## Table of densities of states near the Fermi level for crystals that contain phosphorus

Calculations with rSCAN in GPAW gave the densities of states near the Fermi level of 7 crystals that contain phosphorus, which the table reports. Structural relaxation was done in advance, with PBE. The mean atomic mass is taken from the formula, not calculated.

```
crystal            mean atomic mass (u)  DOS within 0.2 eV of the Fermi level (states/eV per atom)
Sb2AsP (P-4m2)                     87.4                                                       0.39
GaBSbP (Pmm2)                      58.3                                                       0.36
Cu2GeBiP (P4mm)                    87.9                                                       0.32
Al3SbAs2P2 (Fmm2)                  51.8                                                       0.16
TaNbP2 (P-6m2)                     84.0                                                       0.16
In2SbP (R3m)                       95.6                                                       0.03
AlGaSbP (R3m)                      62.4                                                       0.02
```

The table shows no clear relation between the density of states near the Fermi level and the mean atomic mass. The density of states near the Fermi level ranges from 0.02 states/eV per atom for AlGaSbP to 0.39 states/eV per atom for Sb2AsP.